Calculated ionisation energy and mean nearest-neighbour distance of single layers that contain selenium

For each of 15 single layers that contain selenium, the ionisation energy and mean nearest-neighbour distance given in the table were obtained from PBE+D3(BJ) calculations carried out with GPAW.

\begin{tabular}{lrr}
\hline
crystal & ionisation energy (eV) & mean nearest-neighbour distance (Å) \\
\hline
Bi4Se3S3 & 6.093 & 2.8044 \\
ZnSe & 5.892 & 2.5172 \\
GaSe & 5.857 & 2.4691 \\
GeSnSe2S2 & 5.845 & 2.5200 \\
ZrHfSe2S2 & 5.739 & 2.5888 \\
InBiSe3 & 5.676 & 2.7952 \\
Hf2Se3S & 5.562 & 2.6071 \\
Zr2HfSe6 & 5.506 & 2.6773 \\
ZrHf2Se6 & 5.475 & 2.6735 \\
Bi4Te5Se & 5.341 & 3.0274 \\
InBiTeSe2 & 5.269 & 2.8742 \\
BiSb3Te4Se2 & 5.011 & 2.9750 \\
WMoTe2Se2 & 4.867 & 2.6115 \\
Sb2Te2Se & 4.863 & 2.9419 \\
ScSbTe2Se & 4.750 & 2.8770 \\
\hline
\end{tabular}

With a mean nearest-neighbour distance of 3.0274 Å, Bi4Te5Se stands at the top of the set. GaSe stands at the bottom, with 2.4691 Å. The data suggest an inverse tendency: where the ionisation energy is higher, the mean nearest-neighbour distance is usually smaller. One departure from the trend concerns Bi4Se3S3 and Hf2Se3S. With 6.093 eV against 5.562 eV, Bi4Se3S3 has the higher ionisation energy, but its mean nearest-neighbour distance (2.8044 Å) is larger than that of Hf2Se3S (2.6071 Å). A further exception concerns InBiSe3 and WMoTe2Se2: InBiSe3 has the higher ionisation energy (5.676 eV against 4.867 eV), yet its mean nearest-neighbour distance is larger than that of WMoTe2Se2 (2.7952 Å against 2.6115 Å).